Screening crystals of space group Cmcm by Debye temperature and mean nearest-neighbour distance

The Debye temperature and mean nearest-neighbour distance shown below for 9 crystals of space group Cmcm were calculated with PBEsol, with every run done in the unnamed plane-wave code.

```
crystal   elastic Debye temperature (K)  mean nearest-neighbour distance (Å)
Al2SnO5                             617                                 1.89
Ti2AlO5                             685                                 1.89
NiB                                 675                                 1.93
K2CrO4                              285                                 1.94
CoRu                                539                                 2.39
YBiSeO2                             272                                 2.44
ScZnCu                              354                                 2.59
Zr3Te2Se                            350                                 2.81
ThRh                                160                                 2.85
```

Compare NiB (mean nearest-neighbour distance 1.93 Å, Debye temperature 675 K) with K2CrO4 (mean nearest-neighbour distance 1.94 Å, Debye temperature 285 K). The mean nearest-neighbour distance nearly agrees, while the Debye temperature does not. Where the mean nearest-neighbour distance is larger, the Debye temperature is usually lower. The trend has exceptions. ScZnCu has a larger mean nearest-neighbour distance than K2CrO4 (2.59 Å against 1.94 Å), yet its Debye temperature, 354 K, is higher than that of K2CrO4, 285 K.